We calculate formation energy and density of states near the Fermi level for 14 crystals of space group P3m1 with PBEsol, running VASP 6.6.1, and list the results below.

```
crystal,formation energy (eV/atom),DOS within 0.2 eV of the Fermi level (states/eV per atom)
NbSi2SnC2,0.4050,0.69
Si2Ge3C,0.3414,0.08
SiGe3Pb2,0.2569,0.13
Si5Pb,0.2352,0.17
MnCr2Co,0.1558,1.39
PtRhMo2,0.0097,1.08
TiNbGe,-0.1101,0.77
HgSn2Te2Se,-0.2338,0.43
NiPd2WSi2,-0.2887,0.64
Al6CoNiCu2,-0.4298,0.23
Al5NiCuPt2,-0.4884,0.50
CdCoO2,-0.7615,0.75
Al6CoPt3,-0.8585,0.31
LiNiSO,-0.9342,0.52
```

The density of states near the Fermi level does not follow the formation energy in any clear way here. Mean formation energy: 0.1900 eV/atom for the 5 crystals that contain silicon, -0.4056 eV/atom for all others.